**Computed shear modulus, elastic constant C13, volume per atom and elastic constant C44 for crystals that contain zinc**

The shear modulus, elastic constant C13, volume per atom and elastic constant C44 of 8 crystals that contain zinc fill the table below. None of these numbers is measured. VASP computes them all with PBEsol.

```
crystal,structure,shear modulus (GPa),C13 (GPa),volume per atom (Å³),C44 (GPa)
Zn2SeS,P-4m2,31,58.83,20.784,43
Zn2CdSeS2,I-4m2,25,58.06,22.047,34
Zn3Se2S,I-4m2,30,57.01,21.306,41
Mg2Zn2CdSe5,I-4m2,19,47.28,24.991,26
MgZnSe2,R-3m,35,42.95,19.320,33
Zn3Te2Se,P3m1,25,31.95,26.087,22
ZnSiAsP,P3m1,36,28.89,20.306,30
MgZn2BeTe4,P3m1,21,27.45,27.738,16
```

The elastic constant C13 ranges from 27.45 GPa for MgZn2BeTe4 up to 58.83 GPa for Zn2SeS. Crystals with a higher elastic constant C13 mostly have a higher elastic constant C44 as well.

The trend does not hold for Zn2CdSeS2 and Zn3Se2S. The elastic constant C13 of Zn2CdSeS2 (58.06 GPa) exceeds that of Zn3Se2S (57.01 GPa), while the elastic constant C44 of Zn2CdSeS2 (34 GPa) is lower than the 41 GPa of Zn3Se2S. Split the table in two: 3 crystals contain sulfur and average an elastic constant C13 of 57.97 GPa, and the remaining ones average 35.70 GPa.